### Calculated maximum zone-centre phonon frequency without LO shift and elastic constant C12 for crystals of space group P-6m2

The following table gives calculated values of maximum zone-centre phonon frequency without LO shift and elastic constant C12 for 16 crystals of space group P-6m2. All calculations used PET-MAD-S 1.6 and were run in UPET 0.3.1.

```
crystal    max. phonon at Γ, no LO shift (cm⁻¹)  C12 (GPa)
Li2VAgO4                                    791      195.4
Al2CuSiN4                                   720      256.0
Nb4VC2N3                                    710      115.9
HfNb2VN4                                    679      163.4
TiW2CN2                                     637      158.0
ScZn2S3F                                    420      121.5
KTiPBr2                                     343       52.4
KHfPBr2                                     341       61.1
KZrPBr2                                     331       54.5
TiAl2Cu                                     330       64.2
Mg2Cu2AsP                                   294      115.1
MgZnGeSb2                                   243       36.7
CuPd2Bi                                     202      107.5
Ba2Ag2SeC                                   199       64.4
CsSr2AsI2                                   166       18.1
YZrHf2                                      154       48.4
```

The maximum zone-centre phonon frequency without LO shift and the elastic constant C12 tend to rise together: where the maximum zone-centre phonon frequency without LO shift is higher, the elastic constant C12 is usually higher too. An exception: KTiPBr2 has a higher maximum zone-centre phonon frequency without LO shift than CuPd2Bi (343 cm⁻¹ and 202 cm⁻¹), but the elastic constant C12 of KTiPBr2, 52.4 GPa, is lower than that of CuPd2Bi, 107.5 GPa. The maximum zone-centre phonon frequency without LO shift hardly separates Al2CuSiN4 (720 cm⁻¹) from Nb4VC2N3 (710 cm⁻¹). The elastic constant C12 does: 256.0 GPa against 115.9 GPa. At one end of the maximum zone-centre phonon frequency without LO shift range stands Li2VAgO4 with 791 cm⁻¹. At the other end stands YZrHf2 with 154 cm⁻¹. For the 3 entries that contain vanadium, the maximum zone-centre phonon frequency without LO shift averages 727 cm⁻¹. For all other entries it averages 337 cm⁻¹.

These results say nothing about whether each crystal can be made, and some of the crystals are known only from calculations.